Single layers: band gap, maximum atomic spin moment, electron affinity and ionisation energy

This table holds 7 single layers. For each one it gives the band gap, maximum atomic spin moment, electron affinity and ionisation energy, as calculated with SCAN in VASP. The atomic positions and cells had been relaxed with PBEsol before these runs.

| crystal | band gap (eV) | max. spin moment of an atom (μB) | electron affinity (eV) | ionisation energy (eV) |
|---|---|---|---|---|
| CrBr3 | 2.62 | 2.95 | 4.404 | 7.03 |
| CrI3 | 1.75 | 3.08 | 4.226 | 5.98 |
| CdNi2Cl6 | 2.69 | 1.59 | 4.713 | 7.41 |
| MnNi2Cl6 | 1.94 | 4.51 | 4.739 | 6.68 |
| NiBr2 | 1.97 | 1.52 | 4.557 | 6.53 |
| NiCl2 | 2.50 | 1.57 | 4.667 | 7.16 |
| NiI2 | 1.30 | 1.39 | 4.379 | 5.68 |

The electron affinity is largest for MnNi2Cl6 (4.739 eV) and smallest for CrI3 (4.226 eV). As a rule, the electron affinity is larger where the ionisation energy is higher. The rule does not always hold. MnNi2Cl6 and NiCl2 are a counterexample. With 7.16 eV against 6.68 eV, NiCl2 has the higher ionisation energy. But its electron affinity is smaller: 4.667 eV, against 4.739 eV for MnNi2Cl6. Group the crystals that contain chlorine. There are 3 of them, with a mean electron affinity of 4.706 eV. The others average 4.391 eV.